# Table of maximum shift of a host atom and outward shift of the neighbours: point defects in crystals that contain arsenic

Values: maximum shift of a host atom and outward shift of the neighbours of 11 point defects in crystals that contain arsenic, obtained from MACE-MPA-0 calculations run in MACE.

| crystal | crystal structure | defect | max. shift of a host atom (Å) | mean outward shift of neighbours (Å) |
|---|---|---|---|---|
| CaAuAs | P6_3/mmc | As vacancy, cell of 23 atoms | 0.77 | −0.766 |
| AlGa4As5 | Imm2 | As vacancy (next to 1 Al and 3 Ga), cell of 29 atoms | 0.52 | −0.428 |
| Al6SbAs2P3 | C2 | P vacancy (site 2 of 2), cell of 35 atoms | 0.47 | −0.298 |
| Al4AsP3 | R3m | Al vacancy (site 1 of 4), cell of 31 atoms | 0.40 | −0.196 |
| W2As3 | C2/m | As-on-W antisite (6-fold site), cell of 30 atoms | 0.26 | 0.077 |
| Ga2BiAs | P-4m2 | As-on-Bi antisite, cell of 32 atoms | 0.19 | −0.188 |
| La2AlCo2As | P4mm | Al vacancy, cell of 23 atoms | 0.16 | −0.024 |
| AlGa3In2As6 | Pm | Al-on-In antisite (site 1 of 2), cell of 24 atoms | 0.15 | −0.131 |
| In2SbAs | R3m | As-on-Sb antisite, cell of 28 atoms | 0.14 | −0.133 |
| Ga6AsP5 | P3m1 | As-on-Ga antisite (site 2 of 6), cell of 36 atoms | 0.09 | 0.073 |
| GaAlAs2 | P3m1 | As-on-Ga antisite (site 1 of 3), cell of 48 atoms | 0.06 | 0.055 |

At the extremes of maximum shift of a host atom stand the As vacancy in CaAuAs with 0.77 Å and the As-on-Ga antisite in GaAlAs2 with 0.06 Å. Broadly, maximum shift of a host atom and outward shift of the neighbours run opposite, so a larger maximum shift of a host atom usually means a smaller outward shift of the neighbours. Compare the As-on-W antisite in W2As3 and the As-on-Sb antisite in In2SbAs: the maximum shift of a host atom is 0.26 Å against 0.14 Å, so larger for the As-on-W antisite in W2As3, but the outward shift of the neighbours of the As-on-W antisite in W2As3, 0.077 Å, is larger than the −0.133 Å of the As-on-Sb antisite in In2SbAs.